**Single layers and their calculated band gap and maximum atomic spin moment**

For 10 single layers, the band gap and maximum atomic spin moment given in the table were obtained from HSE06 calculations performed with VASP 6.6.1. Prior to these calculations, all structures were relaxed with PBEsol.

```
crystal,band gap (eV),max. spin moment of an atom (μB)
GaFeCl2O2,3.28,4.1
TiTaSe2S2,0.00,0.4
HfVSe2S2,0.00,1.5
Na2ReI3Br3,2.54,2.7
NiCl2,4.13,1.6
CrSnTe3,0.86,3.4
CrSbS4,0.00,3.0
CrSBr,2.01,3.0
NiIBr,2.35,1.5
VCl3,2.83,1.9
```

Comparing the band gap with the maximum atomic spin moment, we find no clear trend in this table. A mean band gap of 3.41 eV is found for the 3 crystals that contain chlorine, against 1.11 eV for the remaining crystals.